For 10 nickel vacancies, we calculated the maximum shift of a host atom, outward shift of the neighbours and density of states near the Fermi level with PBE in the unnamed code, and the results are listed in the table.

| crystal | crystal structure | defect | max. shift of a host atom (Å) | mean outward shift of neighbours (Å) | DOS within 0.4 eV of the Fermi level (states/eV per atom) |
|---|---|---|---|---|---|
| NiRu3 | P-6m2 | Ni vacancy, +1% biaxial strain in the (0001) plane, cell of 35 atoms | 0.023 | -0.005 | 1.1 |
| Al2CoNi | P4/mmm | Ni vacancy, cell of 31 atoms | 0.051 | -0.051 | 0.5 |
| Al3NiCu2 | P2/m | Ni vacancy, cell of 23 atoms | 0.061 | -0.038 | 0.2 |
| MgNi4S8 | R-3m | Ni vacancy (site 2 of 2), cell of 25 atoms | 0.121 | 0.034 | 0.5 |
| NiPdSi2 | Pmn2_1 | Ni vacancy, cell of 31 atoms | 0.126 | -0.031 | 0.3 |
| CoNi4Si10 | Immm | Ni vacancy (site 1 of 2), cell of 29 atoms | 0.150 | -0.114 | 0.3 |
| NiSi | Pnma | Ni vacancy, cell of 31 atoms | 0.162 | -0.048 | 0.3 |
| Ni3PtSi4 | Pm | Ni vacancy (site 2 of 3), cell of 31 atoms | 0.206 | -0.063 | 0.3 |
| Ni3PdSi4 | P2_1/m | Ni vacancy (site 1 of 3), cell of 31 atoms | 0.305 | -0.054 | 0.3 |
| In2Ni3S2 | R-3m | Ni vacancy, cell of 27 atoms | 0.309 | -0.199 | 0.5 |

As a rule, the crystals with a larger maximum shift of a host atom have a smaller outward shift of the neighbours, though the rule is not strict. The tendency does not hold everywhere. Take the Ni vacancy in NiPdSi2 and the Ni vacancy in Al2CoNi: the Ni vacancy in NiPdSi2 has the larger maximum shift of a host atom, 0.126 Å against 0.051 Å, but its outward shift of the neighbours of -0.031 Å is larger than the -0.051 Å of the Ni vacancy in Al2CoNi.